**Computed density, lattice parameter b and lattice parameter a of selected crystals of space group C222**

For 8 crystals of space group C222, we calculated the density, lattice parameter b and lattice parameter a with LDA, using the unnamed plane-wave code, and collect the results in the following table.

| crystal | density (g/cm³) | b (Å) | a (Å) |
|---|---|---|---|
| TiFe3Ge8 | 7.83 | 8.3679 | 4.890 |
| MnFe3Ge8 | 8.30 | 8.1373 | 4.850 |
| WMo2Sn6 | 10.72 | 8.9032 | 5.142 |
| CuAuSn8 | 8.57 | 11.5457 | 6.367 |
| Zn5CdTe6 | 6.65 | 7.4374 | 4.215 |
| TaVSi4 | 7.23 | 8.0104 | 4.630 |
| CoAuSn8 | 8.88 | 11.2268 | 6.345 |
| AuPdSn8 | 8.85 | 11.4263 | 6.399 |

Of all entries, WMo2Sn6 shows the highest density, at 10.72 g/cm³, while Zn5CdTe6 shows the lowest density, at 6.65 g/cm³. In most cases, a higher density goes together with a larger lattice parameter a. WMo2Sn6 is an exception to this trend: its density is higher than that of CuAuSn8 (10.72 g/cm³ against 8.57 g/cm³), yet its lattice parameter a is smaller (5.142 Å against 6.367 Å).